## Calculated defect formation energy and maximum atomic spin moment of point defects in crystals that contain aluminium

Calculated defect formation energy and maximum atomic spin moment for 9 point defects in crystals that contain aluminium are given in the table. The calculations used PBE as implemented in Quantum ESPRESSO.

```
crystal    crystal structure                                             defect  defect formation energy (eV)  max. spin moment of an atom (μB)
AlGaO3                   R32                       Ga vacancy, cell of 39 atoms                          8.35                              0.42
AlGaIn2O6                 R3         In vacancy (site 1 of 2), cell of 39 atoms                          7.87                              0.43
AlN                 wurtzite                   N interstitial, cell of 37 atoms                          7.65                              0.29
Al2GaN3                   Cm         Ga vacancy (site 1 of 2), cell of 35 atoms                          7.07                              0.46
AlGa4InN6               P3m1         Ga vacancy (site 1 of 4), cell of 35 atoms                          6.87                              0.52
AlP              zinc blende                 Al-on-P antisite, cell of 54 atoms                          5.52                              0.26
CdAl2O4               spinel                       Cd vacancy, cell of 27 atoms                          4.80                              0.40
Al2CdTe4                 I-4  Te-on-Al antisite (site 1 of 2), cell of 35 atoms                          2.71                              0.25
Al2CoCu               P4/mmm                Cu-on-Al antisite, cell of 32 atoms                          0.90                              0.50
```

The largest maximum atomic spin moment in the table belongs to the Ga vacancy in AlGa4InN6 (0.52 μB), and the smallest to the Te-on-Al antisite in Al2CdTe4 (0.25 μB). I see no clear relation between the defect formation energy and the maximum atomic spin moment in this table. Averaged over the 4 crystals that contain gallium, the maximum atomic spin moment is 0.46 μB. For the rest of the table the mean is 0.34 μB. All defects considered are neutral. Their energies are given for atoms exchanged with the pure elements.